## Sheets that contain antimony: calculated minimum direct gap and energy above the bulk

For 6 sheets that contain antimony I computed the minimum direct gap and energy above the bulk with vdW-DF-cx. The calculations were carried out in SIESTA 5.4.2, and the table summarizes the results.

| crystal | form | minimum direct gap (eV) | energy above the bulk (J/m²) |
|---|---|---|---|
| GeSb2Te3Se | single layer | 0.76 | 0.444 |
| GeSnSb4Te8 | single layer | 0.84 | 0.407 |
| SnBiSbTe4 | single layer | 0.93 | 0.401 |
| GeSb2Te2Se2 | single layer | 0.36 | 0.390 |
| YBi2SbS6 | 2 layers | 1.02 | 0.339 |
| BiSbBr6 | single layer | 2.71 | 0.211 |

The energy above the bulk and the minimum direct gap broadly run against each other in this table. A higher energy above the bulk usually comes with a smaller minimum direct gap. An exception is GeSnSb4Te8: its energy above the bulk of 0.407 J/m² is higher than that of GeSb2Te2Se2 (0.390 J/m²), but its minimum direct gap is larger, 0.84 eV compared with 0.36 eV. The calculated energy above the bulk is lowest for BiSbBr6, with 0.211 J/m², and highest for GeSb2Te3Se, with 0.444 J/m².